Below you find the electron affinity, ionisation energy and band gap for 6 films with (001) faces. The numbers are calculated values. We used PBE+D3(BJ) in GPAW. The geometry of each crystal was relaxed earlier, using PBE.

| crystal | crystal structure | film | electron affinity (eV) | ionisation energy (eV) | band gap (eV) |
|---|---|---|---|---|---|
| RbF(001) | rock salt | 23.0 Å | 0.799 | 5.683 | 4.9 |
| SiO2(001) | rutile | 5.4 Å | 3.662 | 7.848 | 4.2 |
| Ge3SeO5(001) | – | 11 Å, Se at the surface | 5.073 | 6.320 | 1.2 |
| AlInO3(001) | C2/m | 11.7 Å | 5.533 | 6.339 | 0.8 |
| SnO2(001) | rutile | 9.7 Å | 5.966 | 6.250 | 0.3 |
| GeO2(001) | rutile | 10.2 Å | 6.500 | 6.944 | 0.4 |

GeO2(001) has the largest electron affinity in the table, at 6.500 eV. RbF(001) has the smallest electron affinity, at 0.799 eV. The electron affinity and the band gap mostly move in opposite directions here. Where the electron affinity is larger, the band gap is usually smaller. The tendency does not always hold. For GeO2(001) the electron affinity is 6.500 eV, for SnO2(001) it is 5.966 eV. The band gap of GeO2(001) is 0.4 eV, which is larger than the 0.3 eV of SnO2(001).